Maximum atomic spin moment and gap between filled and empty levels computed for point defects in crystals that contain silicon

For 9 point defects in crystals that contain silicon, the table gives the maximum atomic spin moment and gap between filled and empty levels as calculated in VASP at the r2SCAN level.

\begin{tabular}{lrrrr}
\hline
crystal & crystal structure & defect & max. spin moment of an atom (μB) & gap between filled and empty levels (eV) \\
\hline
Ti2Pt2SiGe & P-4m2 & Cu-doped, cell of 24 atoms & 0.161 & 0.00 \\
Mg2SiO4 & P-3m1 & In-doped, cell of 42 atoms & 0.184 & 0.00 \\
Si2GeO6 & C2 & Al-doped, cell of 36 atoms & 0.213 & 0.03 \\
SrSiO3 & C2/c & Ga-doped, cell of 30 atoms & 0.247 & 0.04 \\
Si3N4 & P31c & Cd-doped, cell of 28 atoms & 0.385 & 0.00 \\
ZrSiO4 & C2 & 16.7\% Ga & 0.421 & 1.47 \\
ZnSiO3 & Imm2 & 8.33\% N & 0.538 & 1.15 \\
Y2Si2O7 & C2/m & 12.5\% Ga & 0.547 & 0.47 \\
Li2SiO3 & Cmc2\_1 & Li-on-Si antisite, cell of 36 atoms & 1.070 & 0.65 \\
\hline
\end{tabular}

Compared pair by pair, the crystal whose gap between filled and empty levels is larger usually has the larger maximum atomic spin moment too. Al-doped Si2GeO6 and Cd-doped Si3N4 run counter to this tendency. The gap between filled and empty levels of Al-doped Si2GeO6 (0.03 eV) exceeds that of Cd-doped Si3N4 (0.00 eV), whereas the maximum atomic spin moment of Al-doped Si2GeO6 (0.213 μB) is smaller than that of Cd-doped Si3N4 (0.385 μB). Also compare ZrSiO4 with 16.7% Ga with Y2Si2O7 with 12.5% Ga. Although the gap between filled and empty levels of ZrSiO4 with 16.7% Ga is larger (1.47 eV versus 0.47 eV), its maximum atomic spin moment is smaller (0.421 μB versus 0.547 μB).